Results for crystals of the NiAs type: lattice parameter a and maximum zone-centre phonon frequency without LO shift

For 18 crystals of the NiAs type, the lattice parameter a and maximum zone-centre phonon frequency without LO shift were calculated with MACE-MPA-0 using MACE, and the results are collected in the table below.

| crystal | a (Å) | max. phonon at Γ, no LO shift (cm⁻¹) |
|---|---|---|
| InSn | 4.438 | 116.23 |
| RhTe | 4.089 | 155.58 |
| PtSn | 4.173 | 162.14 |
| ScTe | 4.110 | 180.59 |
| NiBi | 4.169 | 183.53 |
| NiTe | 4.023 | 195.00 |
| ZrTe | 3.802 | 201.75 |
| FePd | 2.730 | 225.81 |
| CoTe | 3.922 | 228.19 |
| FeAs | 3.618 | 236.22 |
| NiPd | 2.700 | 251.23 |
| NiS | 3.426 | 264.16 |
| FeS | 3.312 | 272.62 |
| ZrS | 3.425 | 332.30 |
| TiS | 3.269 | 339.75 |
| TaP | 3.268 | 377.53 |
| NbS | 3.292 | 381.75 |
| TaS | 3.287 | 398.86 |

On the whole, the lattice parameter a tends to fall as the maximum zone-centre phonon frequency without LO shift rises. The tendency does not hold for ZrS and FePd. The maximum zone-centre phonon frequency without LO shift is 332.30 cm⁻¹ for ZrS and 225.81 cm⁻¹ for FePd, while the lattice parameter a is 3.425 Å and 2.730 Å respectively, so the lattice parameter a of ZrS is larger. The mean lattice parameter a is 3.989 Å among the 5 crystals that contain tellurium and 3.470 Å among the rest. A near-identical maximum zone-centre phonon frequency without LO shift, 225.81 cm⁻¹ for FePd and 228.19 cm⁻¹ for CoTe, does not bring a similar lattice parameter a. The values are 2.730 Å and 3.922 Å. In terms of lattice parameter a, the extremes are InSn (4.438 Å) and NiPd (2.700 Å).